The table below lists the Fermi velocity, degree of spin polarisation near the Fermi level and maximum atomic spin moment of 6 crystals that contain manganese. I calculated all values with r2SCAN+rVV10 in VASP. Before these calculations, I had relaxed the crystal structures with PBE.

```
crystal   structure  mean Fermi velocity (×10⁵ m/s)  degree of spin polarisation (%)  max. spin moment of an atom (μB)
MnPd         P4/mmm                             7.7                             15.6                             4.157
MnPt         P4/mmm                             9.3                              3.1                             4.101
MnNi         P4/mmm                             4.5                             33.4                             3.835
LiMnO2          R3m                             1.5                            100.0                             3.801
MnNi3    Cu3Au type                             4.2                             34.2                             3.637
MnAl         P4/mmm                             4.9                             47.8                             2.724
```

The highest Fermi velocity in the table belongs to MnPt, at 9.3 ×10⁵ m/s, and the lowest to LiMnO2, at 1.5 ×10⁵ m/s. I see a general tendency for the Fermi velocity to be lower when the degree of spin polarisation near the Fermi level is higher. It is a tendency, not a law. MnAl and MnNi break the pattern. With 47.8 %, MnAl has the higher degree of spin polarisation near the Fermi level (against 33.4 % for MnNi), while its Fermi velocity of 4.9 ×10⁵ m/s is higher than the 4.5 ×10⁵ m/s of MnNi.